### Results for crystals of the Cu3Au type: lattice parameter a, Poisson's ratio and maximum zone-centre phonon frequency without LO shift

The table lists the lattice parameter a, Poisson's ratio and maximum zone-centre phonon frequency without LO shift of 9 crystals of the Cu3Au type, calculated with MACE-MPA-0 in MACE 0.3.16.

\begin{tabular}{lrrr}
\hline
crystal & a (Å) & Poisson's ratio & max. phonon at Γ, no LO shift (cm⁻¹) \\
\hline
YNi3 & 3.87 & 0.31 & 224.1 \\
MgIn3 & 4.65 & 0.39 & 155.7 \\
LuAl3 & 4.20 & 0.19 & 267.0 \\
Al3Rh & 3.86 & 0.35 & 339.0 \\
LiPt3 & 3.86 & 0.30 & 332.2 \\
Fe3As & 3.65 & 0.36 & 204.7 \\
AgPb3 & 4.84 & 0.41 & 67.0 \\
MnPt3 & 3.93 & 0.33 & 187.7 \\
NaSn3 & 4.74 & 0.35 & 150.9 \\
\hline
\end{tabular}

The Poisson's ratio mostly decreases as the maximum zone-centre phonon frequency without LO shift increases, with some exceptions. The tendency does not hold for Al3Rh and YNi3. Although Al3Rh has a higher maximum zone-centre phonon frequency without LO shift (339.0 cm⁻¹ against 224.1 cm⁻¹), its Poisson's ratio is higher (0.35 against 0.31). Of the crystals in the table, AgPb3 has the highest Poisson's ratio, at 0.41, and LuAl3 has the lowest Poisson's ratio, at 0.19.